Calculations with r2SCAN in VASP give the mean nearest-neighbour distance, formation energy and density of 9 crystals that contain iodine, collected in the table. The column of mean atomic mass is derived from the formula alone.

```json
[
  {"crystal": "Li6PIO5 (F-43m)", "mean atomic mass (u)": 21.50, "mean nearest-neighbour distance (Å)": 1.871, "formation energy (eV/atom)": -2.3211, "density (g/cm³)": 3.14},
  {"crystal": "Mg4IBr7 (Cm)", "mean atomic mass (u)": 65.29, "mean nearest-neighbour distance (Å)": 2.657, "formation energy (eV/atom)": -1.7158, "density (g/cm³)": 3.96},
  {"crystal": "Cd2Cu3AgI8 (C2)", "mean atomic mass (u)": 109.89, "mean nearest-neighbour distance (Å)": 2.662, "formation energy (eV/atom)": -0.5715, "density (g/cm³)": 5.30},
  {"crystal": "BaHI (P4/nmm)", "mean atomic mass (u)": 88.41, "mean nearest-neighbour distance (Å)": 3.001, "formation energy (eV/atom)": -1.5255, "density (g/cm³)": 5.03},
  {"crystal": "Cs2ScAuI6 (P4/mmm)", "mean atomic mass (u)": 126.91, "mean nearest-neighbour distance (Å)": 3.104, "formation energy (eV/atom)": -1.3903, "density (g/cm³)": 4.97},
  {"crystal": "CaI2 (Pnnm)", "mean atomic mass (u)": 97.96, "mean nearest-neighbour distance (Å)": 3.134, "formation energy (eV/atom)": -1.9868, "density (g/cm³)": 3.88},
  {"crystal": "Cs2LuAuI6 (P4/mmm)", "mean atomic mass (u)": 139.92, "mean nearest-neighbour distance (Å)": 3.141, "formation energy (eV/atom)": -1.4267, "density (g/cm³)": 5.18},
  {"crystal": "KSnI3 (cubic perovskite)", "mean atomic mass (u)": 107.70, "mean nearest-neighbour distance (Å)": 3.366, "formation energy (eV/atom)": -1.0557, "density (g/cm³)": 3.72},
  {"crystal": "KBaI3 (Pnma)", "mean atomic mass (u)": 111.43, "mean nearest-neighbour distance (Å)": 3.452, "formation energy (eV/atom)": -2.0391, "density (g/cm³)": 3.71}
]
```

KBaI3 has the largest mean nearest-neighbour distance in the table at 3.452 Å, while Li6PIO5 has the smallest at 1.871 Å. A higher mean atomic mass mostly goes with a larger mean nearest-neighbour distance. Cs2ScAuI6 departs from this trend: its mean atomic mass of 126.91 u exceeds the 107.70 u of KSnI3, yet its mean nearest-neighbour distance of 3.104 Å is smaller than the 3.366 Å of KSnI3. Likewise, Cd2Cu3AgI8 combines a higher mean atomic mass than CaI2 (109.89 u vs. 97.96 u) with a smaller mean nearest-neighbour distance (2.662 Å vs. 3.134 Å). With similar mean atomic masses of 109.89 u and 111.43 u, Cd2Cu3AgI8 and KBaI3 still differ markedly in mean nearest-neighbour distance: 2.662 Å against 3.452 Å.